### Table of band gap and formation energy for crystals that contain barium

The band gap and formation energy of 10 crystals that contain barium are tabulated below. I obtained them from calculations with PBEsol, carried out in Quantum ESPRESSO 7.5. Mean atomic mass is fixed by the formula, so it is not a result of these calculations.

| crystal | mean atomic mass (u) | band gap (eV) | formation energy (eV/atom) |
|---|---|---|---|
| BaSr2Zr2Nb2O12 (R3m) | 45.9 | 2.197 | -3.155 |
| Ba3HfTi2O9 (Cm) | 55.3 | 2.215 | -3.306 |
| BaO2 (fluorite) | 56.4 | 0.000 | -1.077 |
| BaSr2Sn4PbO12 (P4/mmm) | 59.3 | 1.200 | -2.077 |
| BaHfNiO4 (I4mm) | 62.6 | 0.000 | -2.417 |
| Ba4PtO6 (R-3c) | 76.4 | 1.793 | -2.220 |
| Ba6AsPN2 (Fm-3m) | 95.8 | 0.000 | -0.729 |
| BaBr2 (fluorite) | 99.0 | 4.555 | -2.404 |
| Ba6SbPN2 (P4/mmm) | 100.5 | 0.000 | -0.774 |
| BaTl2 (P6_3/mmc) | 182.0 | 0.000 | -0.447 |

The data show an inverse link between band gap and formation energy, although some crystals may not follow it. An example against the trend: BaSr2Sn4PbO12 has a larger band gap than BaHfNiO4, 1.200 eV compared with 0.000 eV, and still a higher formation energy, -2.077 eV/atom compared with -2.417 eV/atom. BaBr2 and BaSr2Zr2Nb2O12 do not follow the tendency either. With 4.555 eV against 2.197 eV, BaBr2 has the larger band gap, but its formation energy is higher, at -2.404 eV/atom compared with -3.155 eV/atom for BaSr2Zr2Nb2O12. I find the highest formation energy for BaTl2, -0.447 eV/atom, and the lowest formation energy for Ba3HfTi2O9, -3.306 eV/atom. The 6 crystals that contain oxygen have a mean formation energy of -2.375 eV/atom. For the others the mean is -1.089 eV/atom.

Band gaps from PBEsol usually underestimate the measured values.